**Table of films with (111) faces with their work function and density of states near the Fermi level**

For 17 films with (111) faces, the table gives the work function and density of states near the Fermi level that PBE calculations in Quantum ESPRESSO yield. PBEsol provides the relaxed crystal structures that these calculations start from.

| crystal | crystal structure | film | work function (eV) | DOS within 0.2 eV of the Fermi level (states/eV per atom) |
|---|---|---|---|---|
| YSn3(111) | Cu3Au type | 5.4 Å | 3.92 | 0.56 |
| Ta2Co3Si4(111) | – | 9 Å, Ta at the surface | 3.71 | 0.49 |
| Ni2CuSi3(111) | – | 12 Å, Cu at the surface | 4.16 | 0.33 |
| Ni2Cu3(111) | – | 10 Å, Ni at the surface | 5.13 | 0.97 |
| Ru3Sb(111) | Cu3Au type | 9.0 Å | 4.45 | 1.62 |
| Cu(111) | – | 10 Å, Cu at the surface | 4.82 | 0.32 |
| Al3Ag(111) | Cu3Au type | 9.3 Å | 4.04 | 0.36 |
| LaTl3(111) | Cu3Au type | 11.1 Å | 3.45 | 0.71 |
| LaIn3(111) | – | 8 Å, In at the surface | 3.47 | 0.89 |
| Fe3Pt(111) | Cu3Au type | 8.5 Å | 4.92 | 1.16 |
| Mg4Ge3Sn2(111) | – | 11 Å, Sn at the surface | 3.90 | 0.19 |
| Pd(111) | fcc | 13.4 Å | 5.21 | 2.17 |
| Ta(111) | bcc | 5.7 Å | 3.67 | 1.12 |
| Rh2P(111) | antifluorite | 15.8 Å | 4.69 | 0.38 |
| TaRu3(111) | Cu3Au type | 8.9 Å | 4.72 | 1.03 |
| Au(111) | fcc | 9.5 Å | 5.15 | 0.30 |
| TaCo3(111) | Cu3Au type | 8.3 Å | 4.91 | 1.50 |

Knowing the density of states near the Fermi level of a crystal in this table tells us little about its work function. The smallest work function belongs to LaTl3(111) (3.45 eV), the largest work function to Pd(111) (5.21 eV).